Point defects in crystals that contain nitrogen: calculated change in volume per atom and density of states near the Fermi level

This table collects the change in volume per atom and density of states near the Fermi level of 9 point defects in crystals that contain nitrogen. Each value was calculated in VASP with r2SCAN.

| crystal | crystal structure | defect | change in volume (%) | DOS within 0.4 eV of the Fermi level (states/eV per atom) |
|---|---|---|---|---|
| TaVN2 | P-6 | 16.7% Nb | -0.06 | 0.21 |
| Hf2CN | P4/mmm | H-doped, cell of 32 atoms | 0.26 | 0.22 |
| WN | P6_3/mmc | Ta-doped, cell of 32 atoms | 0.37 | 0.31 |
| HfTi2CN2 | P3m1 | Zr-doped, cell of 24 atoms | 0.42 | 0.35 |
| ZrN | rock salt | C-doped, cell of 32 atoms | 0.51 | 0.31 |
| TaMoCN | P-6m2 | 25% B | 1.19 | 0.51 |
| HfTiN | Cmmm | 12.5% Pb | 2.00 | 0.48 |
| Ti2CN | R-3m | 25% P | 7.40 | 0.33 |
| B4AsN3 | Pmm2 | 25% Ge | 49.29 | 0.10 |

The largest change in volume per atom in the table belongs to B4AsN3 with 25% Ge (49.29 %), the smallest to TaVN2 with 16.7% Nb (-0.06 %). Here the density of states near the Fermi level varies without clear regard to the change in volume per atom.